The minimum direct gaps given here for 9 crystals of space group Pna2_1 were calculated, with PBE as the method and VASP as the code. We did not relax the structures with the same method: that step was done with PBEsol. The column with the mean atomic mass needs no calculation, since the formula fixes it.

```
crystal  mean atomic mass (u)  minimum direct gap (eV)
SiO2                       20                     5.75
MgSiN2                     20                     4.55
MgGeN2                     31                     2.81
NbAsO4                     39                     2.96
GaCuO2                     41                     0.19
ZnCl2                      45                     4.14
LiInS2                     46                     2.35
ScInN2                     47                     2.25
NaInS2                     50                     2.19
```

At the top of the range in minimum direct gap sits SiO2 with 5.75 eV, and at the bottom GaCuO2 with 0.19 eV. As a rule, the minimum direct gap tends to be smaller where the mean atomic mass is higher. Compare ZnCl2 and MgGeN2: ZnCl2 has a higher mean atomic mass, 45 u against 31 u, and still its minimum direct gap of 4.14 eV is larger than the 2.81 eV of MgGeN2. A further exception is LiInS2 compared with GaCuO2. The mean atomic mass of LiInS2 is higher (46 u versus 41 u), while its minimum direct gap is larger (2.35 eV versus 0.19 eV).